### Crystals that contain beryllium: minimum direct gap, effective hole mass, Poisson's ratio and elastic constant C11

For 10 crystals that contain beryllium, minimum direct gap, effective hole mass, Poisson's ratio and elastic constant C11 were calculated with PBE using the unnamed plane-wave code. The results are listed below.

```
crystal       structure  minimum direct gap (eV)  hole mass (mₑ)  Poisson's ratio  C11 (GPa)
BaBe3O4           P-62c                    4.397           1.703           0.2594      265.6
ZnBe3Se3S           R3m                    2.643           0.402           0.2412      141.9
ZnBe3Te2S2          R3m                    1.661           0.352           0.2405      124.1
ZnBe3Se4          P-43m                    2.755           0.368           0.2411      112.2
ZnBeTeSe           P3m1                    1.308           0.326           0.2570      101.3
Zn3Be2Te3Se2        R3m                    0.821           0.278           0.2737       89.8
BeCd2Se2S         I-4m2                    1.182           0.290           0.3205       88.5
Be2CdHgS4          P3m1                    1.125           0.558           0.3102       86.4
Be3Cd3Se5S         P3m1                    0.961           0.416           0.3190       79.2
ZnBe2Cd3Se5S       P3m1                    0.701           0.337           0.3267       74.5
```

Of all entries, ZnBe2Cd3Se5S shows the highest Poisson's ratio and ZnBe3Te2S2 the lowest: 0.3267 against 0.2405. Poisson's ratio and elastic constant C11 tend to move in opposite directions: where Poisson's ratio is higher, elastic constant C11 is usually lower.

An exception: BaBe3O4 has a Poisson's ratio of 0.2594 against 0.2411 for ZnBe3Se4, so the higher value, but an elastic constant C11 of 265.6 GPa against 112.2 GPa, which is higher. With almost equal Poisson's ratio (0.2594, 0.2570), BaBe3O4 and ZnBeTeSe still differ in elastic constant C11, at 265.6 GPa and 101.3 GPa.